The table below lists the transverse speed of sound, volume per atom, shear modulus and bulk modulus of 11 crystals of space group P4mm, calculated with PET-OMat-S in UPET 0.3.1.

| crystal | transverse speed of sound (km/s) | volume per atom (Å³) | shear modulus (GPa) | bulk modulus (GPa) |
|---|---|---|---|---|
| TaNbCr2N2 | 3.88 | 11.286 | 149.8 | 295 |
| Cr2WMoN2 | 3.56 | 10.682 | 135.0 | 309 |
| TiVMnRu | 3.52 | 13.281 | 98.5 | 210 |
| TiVMnFe | 3.68 | 12.381 | 95.3 | 199 |
| ReMoO6 | 3.92 | 13.884 | 87.1 | 161 |
| Hf2TaWN2 | 2.36 | 14.205 | 81.4 | 195 |
| CoRuSi2 | 3.22 | 12.405 | 75.0 | 198 |
| CoNiCu2 | 2.78 | 11.296 | 69.6 | 166 |
| ScMnCoMo | 2.99 | 14.368 | 65.9 | 138 |
| Al3NiAgIr | 2.62 | 14.122 | 59.0 | 143 |
| CsLu2AsC | 1.58 | 32.750 | 14.5 | 29 |

The largest volume per atom in the table, 32.750 Å³, is found for CsLu2AsC. At the other end, Cr2WMoN2 has the smallest volume per atom, 10.682 Å³. Sorting the table by volume per atom shows the bulk modulus mostly decreasing as the volume per atom increases. The trend has exceptions. TiVMnRu has a larger volume per atom than CoNiCu2 (13.281 Å³ against 11.296 Å³), yet its bulk modulus, 210 GPa, is higher than that of CoNiCu2, 166 GPa. With almost equal volume per atom, 11.286 Å³ for TaNbCr2N2 and 11.296 Å³ for CoNiCu2, the two crystals still differ clearly in bulk modulus: 295 GPa and 166 GPa.